### Calculated outward shift of the neighbours, defect formation energy and maximum shift of a host atom of point defects in crystals that contain selenium

The table lists the outward shift of the neighbours, defect formation energy and maximum shift of a host atom of 9 point defects in crystals that contain selenium. All values were calculated with PBE+D3(BJ) in VASP 6.6.1.

```
crystal     crystal structure                                             defect  mean outward shift of neighbours (Å)  defect formation energy (eV)  max. shift of a host atom (Å)
In4Se3S                  P3m1                 Se-on-S antisite, cell of 32 atoms                                  0.04                           0.2                           0.04
NbWSe2S2                P-6m2                       Nb vacancy, cell of 23 atoms                                 -0.02                           3.9                           0.05
BiSbTe2Se                 R3m  Sb-on-Se antisite (6-fold site), cell of 30 atoms                                  0.02                           1.2                           0.08
TaMoSe2S2                P3m1                       Ta vacancy, cell of 23 atoms                                  0.03                           4.4                           0.14
Pt2Se3S                  P3m1         Se vacancy (site 2 of 3), cell of 23 atoms                                  0.00                           2.0                           0.05
MoSeS                    P3m1          S vacancy (site 4 of 4), cell of 35 atoms                                  0.01                           3.4                           0.09
TaVSe4                  P-6m2        Se vacancy (next to 3 Ta), cell of 23 atoms                                  0.20                           2.7                           0.37
W4Se5S3                  P3m1   Se-on-W antisite (site 3 of 4), cell of 36 atoms                                  0.13                           4.9                           0.19
TaNbTe2Se2              P-6m2                Te-on-Se antisite, cell of 24 atoms                                  0.11                           0.6                           0.12
```

The Se vacancy in TaVSe4 has the largest maximum shift of a host atom in the table, at 0.37 Å. The Se-on-S antisite in In4Se3S has the smallest, at 0.04 Å. A larger outward shift of the neighbours usually goes with a larger maximum shift of a host atom here. This is a tendency, not a strict rule. Compare the Se-on-S antisite in In4Se3S with the S vacancy in MoSeS. The outward shift of the neighbours of the Se-on-S antisite in In4Se3S is larger, at 0.04 Å versus 0.01 Å. Its maximum shift of a host atom, at 0.04 Å versus 0.09 Å, is smaller all the same. Averaged over the 3 crystals that contain tantalum, the maximum shift of a host atom is 0.21 Å. Averaged over all others, it is 0.08 Å. The energies given are for neutral defects. Atoms are taken from or returned to the pure elements.